### Lattice parameter b, lattice parameter a and density of states near the Fermi level of crystals of space group Pmmn that contain antimony

The lattice parameter b, lattice parameter a and density of states near the Fermi level of 6 crystals of space group Pmmn that contain antimony were calculated with PBEsol. The program was VASP 6.6.1. The results are in the table. The mean atomic mass is not a calculated result. It follows from the formula.

| crystal | mean atomic mass (u) | b (Å) | a (Å) | DOS within 0.2 eV of the Fermi level (states/eV per atom) |
|---|---|---|---|---|
| InAu2Sb | 157.63 | 5.517 | 4.383 | 0.3 |
| Ag3Sb | 111.34 | 5.902 | 4.813 | 0.2 |
| CdSnSbBr | 108.20 | 4.252 | 4.085 | 0.3 |
| Ru3Sb | 106.24 | 5.616 | 4.431 | 1.0 |
| Cu3Sb | 78.10 | 5.383 | 4.198 | 0.3 |
| Ni3Sb | 74.46 | 5.254 | 4.223 | 0.7 |

Ag3Sb has the largest lattice parameter b in the table, 5.902 Å. The smallest lattice parameter b belongs to CdSnSbBr, with 4.252 Å. The lattice parameter b and the lattice parameter a mostly rise together. A crystal with a larger lattice parameter b usually has a larger lattice parameter a. The trend fails for Cu3Sb and Ni3Sb. Their lattice parameter b values are 5.383 Å and 5.254 Å. Their lattice parameter a values are 4.198 Å and 4.223 Å. The lattice parameter a of Cu3Sb is smaller, although its lattice parameter b is larger.